The following table gathers 9 crystals that contain tantalum. For each of them, the elastic constant C44, maximum zone-centre phonon frequency without LO shift and Poisson's ratio were obtained by calculation with HSE06 in the unnamed code.

```
crystal,structure,C44 (GPa),"max. phonon at Γ, no LO shift (cm⁻¹)",Poisson's ratio
TaAlCu2,P4/mmm,122.44,281.9,0.2844
Ta3In,P4/mmm,107.21,186.6,0.2849
TaCrN,P4/nmm,154.05,611.4,0.2429
TaPt2,I4/mmm,103.34,183.2,0.3592
Ta3MoN4,P-6m2,211.61,640.0,0.2408
KBaTa2O6,Fm-3m,99.10,821.6,0.2580
TaMo7,P4/mmm,113.01,267.1,0.2934
Ta3Ir,Pm-3n,113.79,286.1,0.2684
Ta2VC3,P-3m1,263.73,690.3,0.2185
```

A higher maximum zone-centre phonon frequency without LO shift mostly goes together with a lower Poisson's ratio in this table, although some crystals depart from this. KBaTa2O6 is an exception: its maximum zone-centre phonon frequency without LO shift is higher than that of Ta3MoN4 (821.6 cm⁻¹ against 640.0 cm⁻¹), yet its Poisson's ratio is higher, 0.2580 against 0.2408. A similar maximum zone-centre phonon frequency without LO shift does not mean a similar Poisson's ratio, as Ta3In and TaPt2 show. Their maximum zone-centre phonon frequency without LO shift is 186.6 cm⁻¹ and 183.2 cm⁻¹, their Poisson's ratio 0.2849 and 0.3592.